For 15 crystals of space group P2/m, the table reports formation energy and volume per atom. All entries come from MACE-MPA-0+D3(BJ) calculations run in MACE.

```
crystal     formation energy (eV/atom)  volume per atom (Å³)
YAgH4O4                          −1.62                 10.63
HfTi2GeO8                        −2.99                 10.76
Zr2HfGeO8                        −3.13                 12.10
Cu7AgO4                          −0.38                 13.22
InCu7O4                          −0.43                 13.53
BaSrSb4O12                       −2.16                 15.34
ZrHfS4                           −1.67                 21.78
MgZnCl4                          −1.68                 21.88
ZrHf2SnS8                        −1.37                 22.00
ZrSnS4                           −1.05                 22.45
Bi2SeS2                          −0.48                 26.45
NaSbTeSe                         −0.56                 27.78
Sb4Te4SeS                        −0.21                 29.49
Bi4Te3S3                         −0.32                 30.00
BiSbTe3                          −0.20                 32.81
```

Among all entries, BiSbTe3 shows the largest volume per atom (32.81 Å³) and YAgH4O4 the smallest (10.63 Å³). Sorting by formation energy shows a tendency: the higher the formation energy, the larger the volume per atom, with some departures. Cu7AgO4 and ZrHf2SnS8 run against this tendency: Cu7AgO4 has the higher formation energy of the two (−0.38 eV/atom against −1.37 eV/atom), yet its volume per atom is smaller (13.22 Å³ against 22.00 Å³). The comparison of YAgH4O4 with BaSrSb4O12 runs against the tendency too: formation energy is −1.62 eV/atom for YAgH4O4 and −2.16 eV/atom for BaSrSb4O12, so YAgH4O4 has the higher formation energy, but volume per atom is 10.63 Å³ for YAgH4O4 and 15.34 Å³ for BaSrSb4O12, which makes it smaller for YAgH4O4. Averaged over the 6 crystals that contain oxygen, the volume per atom is 12.60 Å³. For the rest, it is 26.07 Å³. Whether every one of these crystals can be made is not shown by calculations like these, and some exist only on paper.